Listed below are 10 films with (11-20) faces that contain oxygen together with their mean nearest-neighbour distance and surface energy. All values were obtained from MACE-MPA-0 calculations performed in MACE 0.3.16.

| crystal | crystal structure | film | mean nearest-neighbour distance (Å) | surface energy (J/m²) |
|---|---|---|---|---|
| RhAgO2(11-20) | R-3m | 6.2 Å | 2.020 | 1.05 |
| YScO3(11-20) | P3m1 | 7.1 Å | 2.081 | 1.21 |
| CoAgO2(11-20) | P6_3/mmc | 4.3 Å | 1.904 | 0.86 |
| Ti2CO(11-20) | R-3m | 4.5 Å | 2.071 | 2.82 |
| CuScO2(11-20) | P6_3/mmc | 8.0 Å | 1.892 | 1.06 |
| CoPtSeO(11-20) | R3m | 4.7 Å | 2.074 | 0.34 |
| MgZnCd2O4(11-20) | P3m1 | 8.5 Å | 2.041 | 0.72 |
| MgAlInO4(11-20) | R3m | 4.9 Å | 1.917 | 1.15 |
| Li2TaSbO6(11-20) | R-3 | 10.4 Å | 1.951 | 1.11 |
| YAlO3(11-20) | R-3c | 10.5 Å | 1.951 | 1.18 |

Within the present data, the mean nearest-neighbour distance gives little indication of the surface energy. The surface energy ranges from 0.34 J/m² for CoPtSeO(11-20) to 2.82 J/m² for Ti2CO(11-20). Although their mean nearest-neighbour distance is almost equal, 2.071 Å for Ti2CO(11-20) and 2.074 Å for CoPtSeO(11-20), the surface energy differs markedly: 2.82 J/m² against 0.34 J/m².